### Densities of states near the Fermi level of crystals that contain selenium

For 6 crystals that contain selenium, the densities of states near the Fermi level shown below come from calculations with WC, run in PySCF. Before these calculations, the crystal structures had been relaxed with PBE+D3(BJ). The column for mean atomic mass is the exception here: it is read off the formula, not computed.

\begin{tabular}{lrr}
\hline
crystal & mean atomic mass (u) & DOS within 0.2 eV of the Fermi level (states/eV per atom) \\
\hline
TaWSe2S2 (P3m1) & 97.81 & 0.433 \\
ReSeS (R3m) & 99.08 & 0.686 \\
NbBiSe4 (P-6m2) & 102.96 & 0.823 \\
BiSbSe4 (P-6m2) & 107.77 & 0.661 \\
HfSnTeSe3 (Cm) & 110.29 & 0.285 \\
TaBiSe4 (P-6m2) & 117.64 & 0.727 \\
\hline
\end{tabular}

As for mean atomic mass and density of states near the Fermi level, the table gives no sign that one tracks the other.